# Band gap, mean nearest-neighbour distance, electron affinity and surface energy for a set of films with (001) faces

For each of 6 films with (001) faces the table gives band gap, mean nearest-neighbour distance, electron affinity and surface energy from PBEsol calculations run in the unnamed code.

| crystal | crystal structure | film | band gap (eV) | mean nearest-neighbour distance (Å) | electron affinity (eV) | surface energy (J/m²) |
|---|---|---|---|---|---|---|
| LiAgF4(001) | P2_1/c | 8.1 Å | 1.149 | 1.855 | 7.64 | 0.189 |
| BaTiS4(001) | C2/c | 8.3 Å | 1.238 | 2.308 | 3.89 | 0.331 |
| LaBiO4(001) | C2/c | 4.1 Å | 1.273 | 2.151 | 4.68 | 0.621 |
| Li2O(001) | Pnma | 11.7 Å | 2.746 | 1.901 | 1.08 | 0.674 |
| HfO2(001) | rutile | 9.6 Å | 4.001 | 1.967 | 2.08 | 1.811 |
| LiNbO3(001) | C2/c | 9.8 Å | 2.795 | 1.860 | 3.47 | 2.267 |

On the whole, the band gap is larger for crystals whose surface energy is higher. Not every pair fits. Although the surface energy of LiNbO3(001) is higher than that of HfO2(001) (2.267 J/m², 1.811 J/m²), its band gap, 2.795 eV, is smaller than the 4.001 eV of HfO2(001). Of all entries, HfO2(001) reaches the largest band gap, 4.001 eV, while LiAgF4(001) has the smallest band gap, 1.149 eV.